The table below lists density, bulk modulus and mean nearest-neighbour distance for 10 crystals that contain hafnium, calculated with PET-OMAD-S in UPET.

| crystal | structure | density (g/cm³) | bulk modulus (GPa) | mean nearest-neighbour distance (Å) |
|---|---|---|---|---|
| Hf3W3C5N | P31m | 14.245 | 271.94 | 2.2158 |
| HfN | WC type | 13.681 | 247.28 | 2.2793 |
| Hf2TaC3 | Immm | 13.546 | 257.20 | 2.2553 |
| HfMoN2 | C2/m | 11.637 | 280.89 | 2.1818 |
| HfTaAlC | P-3m1 | 10.910 | 153.28 | 2.3646 |
| Zr2Hf3TiC3N3 | P31m | 10.021 | 221.54 | 2.2214 |
| Zr2HfNbN4 | Cmmm | 9.315 | 259.27 | 2.2348 |
| HfTiGe2 | Pmma | 9.086 | 121.94 | 2.6820 |
| Hf2Si2PI | P4mm | 8.084 | 58.70 | 2.6491 |
| HfTi2NbSi8 | Pm | 5.620 | 137.84 | 2.5099 |

The bulk modulus ranges from 58.70 GPa for Hf2Si2PI to 280.89 GPa for HfMoN2. As a tendency, the crystals whose bulk modulus is higher show a smaller mean nearest-neighbour distance. Against the tendency, Hf2TaC3 shows a higher bulk modulus than Zr2Hf3TiC3N3 (257.20 GPa against 221.54 GPa) together with a larger mean nearest-neighbour distance (2.2553 Å against 2.2214 Å). Of the crystals listed, 5 contain nitrogen. Their mean bulk modulus is 256.18 GPa, while that of the others is 145.79 GPa.